Here you find 9 crystals of space group Immm that contain nitrogen with their mean nearest-neighbour distance and lattice parameter b, each calculated with PBEsol in Quantum ESPRESSO.

\begin{tabular}{lrr}
\hline
crystal & mean nearest-neighbour distance (Å) & b (Å) \\
\hline
Hf2NbN3 & 2.213 & 4.4441 \\
HfNb2CN2 & 2.197 & 4.4649 \\
TaNb2N3 & 2.168 & 4.3775 \\
Sc4AlN5 & 2.168 & 4.4322 \\
Sc2GaN3 & 2.167 & 4.4591 \\
Nb2VN3 & 2.115 & 4.3119 \\
Sc3Al2N5 & 2.104 & 4.3789 \\
AlW2N3 & 2.029 & 4.1483 \\
HfV4N5 & 2.028 & 4.1716 \\
\hline
\end{tabular}

Of all entries, Hf2NbN3 shows the largest mean nearest-neighbour distance (2.213 Å) and HfV4N5 the smallest (2.028 Å). As the mean nearest-neighbour distance rises, the lattice parameter b tends to rise too. Compare TaNb2N3 and Sc2GaN3: the mean nearest-neighbour distance is 2.168 Å for TaNb2N3 and 2.167 Å for Sc2GaN3, while the lattice parameter b is 4.3775 Å and 4.4591 Å. So TaNb2N3 has the larger mean nearest-neighbour distance but a smaller lattice parameter b.